# The maximum shift of a host atom and maximum gap near the Fermi level of oxygen interstitials

Below are calculated values of the maximum shift of a host atom and maximum gap near the Fermi level for 10 oxygen interstitials. The method is PBEsol, and the program is VASP.

| crystal | crystal structure | defect | max. shift of a host atom (Å) | max. gap near the Fermi level (eV) |
|---|---|---|---|---|
| Si4Ge5Pb | I-4 | O interstitial, cell of 31 atoms | 0.5 | 0.30 |
| Se | P3_121 | O interstitial, cell of 28 atoms | 0.5 | 0.34 |
| MgZnW2O8 | P2 | O interstitial, cell of 25 atoms | 0.6 | 2.61 |
| AlIn2N3 | P3m1 | O interstitial, cell of 25 atoms | 0.6 | 0.41 |
| GeO2 | P4_12_12 | O interstitial, cell of 25 atoms | 0.6 | 2.43 |
| GeSn3O8 | Immm | O interstitial, cell of 25 atoms | 0.7 | 1.05 |
| Ta2O5 | C2/c | O interstitial, cell of 29 atoms | 0.7 | 2.83 |
| Mg4ZrTiO8 | C2/m | O interstitial, cell of 29 atoms | 0.8 | 2.81 |
| Hf3TiO8 | I-42m | O interstitial, cell of 25 atoms | 0.8 | 3.09 |
| SiGeO4 | P2_1/c | O interstitial, cell of 37 atoms | 0.8 | 3.04 |

Of all crystals in the table, the O interstitial in Hf3TiO8 has the largest maximum gap near the Fermi level, at 3.09 eV. The smallest maximum gap near the Fermi level belongs to the O interstitial in Si4Ge5Pb, at 0.30 eV. In most cases, a larger maximum gap near the Fermi level goes with a larger maximum shift of a host atom.

The tendency fails for the O interstitial in MgZnW2O8 and the O interstitial in GeSn3O8. Of the two, the O interstitial in MgZnW2O8 has the larger maximum gap near the Fermi level, with 2.61 eV against 1.05 eV. But the maximum shift of a host atom of the O interstitial in MgZnW2O8 is smaller: 0.6 Å against 0.7 Å. The maximum gap near the Fermi level averages 2.55 eV over the 7 crystals that contain oxygen. Over the rest it averages 0.35 eV.